### Computed Fermi velocity, density and volume per atom for crystals that contain niobium

All entries in the table come from rVV10 calculations in the unnamed code and give the Fermi velocity, density and volume per atom of 10 crystals that contain niobium.

| crystal | mean Fermi velocity (×10⁵ m/s) | density (g/cm³) | volume per atom (Å³) |
|---|---|---|---|
| NbN (rock salt) | 8.0 | 8.0 | 11.092 |
| TiNbN2 (P4/mmm) | 7.4 | 6.7 | 10.486 |
| NbSnPbC (R3m) | 6.3 | 7.6 | 23.607 |
| NbSe2 (P-3m1) | 4.3 | 6.1 | 22.653 |
| NbS2 (CdI2 type) | 4.2 | 4.4 | 19.855 |
| NbTe2 (R3m) | 2.4 | 6.9 | 27.981 |
| NbSe2 (R3m) | 2.2 | 6.1 | 22.811 |
| NbO2 (R3m) | 2.1 | 5.5 | 12.595 |
| NbSeS (R3m) | 2.1 | 5.3 | 21.485 |
| NbTeS (R3m) | 1.9 | 5.8 | 24.054 |

- Across the table, a higher density and a higher Fermi velocity generally occur together.
- Compared with NbS2, NbTeS has a higher density (5.8 g/cm³ versus 4.4 g/cm³) and yet a lower Fermi velocity (1.9 ×10⁵ m/s versus 4.2 ×10⁵ m/s).
- The comparison of NbTe2 with NbSe2 (P-3m1) also runs against the tendency. NbTe2 has a higher density, 6.9 g/cm³ compared with 6.1 g/cm³, while its Fermi velocity, 2.4 ×10⁵ m/s, is lower than that of NbSe2 (P-3m1), 4.3 ×10⁵ m/s.
- The Fermi velocity is highest for NbN, at 8.0 ×10⁵ m/s, and lowest for NbTeS, at 1.9 ×10⁵ m/s.